# Density and volume per atom for crystals of space group R3m

I computed density and volume per atom for 19 crystals of space group R3m with r2SCAN+rVV10, using VASP 6.6.1. The results are in the table. The mean atomic mass follows from the formula alone.

| crystal | mean atomic mass (u) | density (g/cm³) | volume per atom (Å³) |
|---|---|---|---|
| In2SeS | 85.17 | 5.1 | 27.9 |
| Ga2SeS | 62.62 | 4.5 | 23.1 |
| ScGe2BiTe5 | 115.24 | 6.3 | 30.4 |
| PtSiSnC | 88.47 | 9.7 | 15.2 |
| TiS2 | 37.33 | 3.2 | 19.4 |
| PbTiO3 | 60.61 | 8.2 | 12.3 |
| GaSbTeSe2 | 95.41 | 6.0 | 26.6 |
| ScGeBiTe4 | 119.57 | 6.5 | 30.7 |
| Bi2Te2S | 141.04 | 7.4 | 31.7 |
| ScInTeSe2 | 89.06 | 5.5 | 26.7 |
| AlGaSbAs | 73.35 | 4.7 | 25.9 |
| BSbN2 | 40.15 | 6.3 | 10.5 |
| NbTe2 | 116.04 | 7.1 | 27.2 |
| Ta4Nb3C7 | 77.61 | 11.6 | 11.2 |
| SiSn | 73.40 | 4.5 | 27.0 |
| MnBiO3 | 62.38 | 8.3 | 12.4 |
| MgSO | 24.12 | 2.8 | 14.3 |
| BiAs | 141.95 | 8.4 | 28.0 |
| Ta4TeS7 | 89.65 | 7.1 | 21.1 |

Of all entries, Bi2Te2S has the largest volume per atom (31.7 Å³) and BSbN2 the smallest (10.5 Å³). The volume per atom and the mean atomic mass tend to rise together in this table. One exception: TiS2 has a larger volume per atom than Ta4Nb3C7, 19.4 Å³ against 11.2 Å³, but its mean atomic mass is lower, 37.33 u against 77.61 u. For In2SeS and BiAs the volume per atom is almost equal (27.9 Å³, 28.0 Å³). Their mean atomic masses differ clearly, 85.17 u and 141.95 u.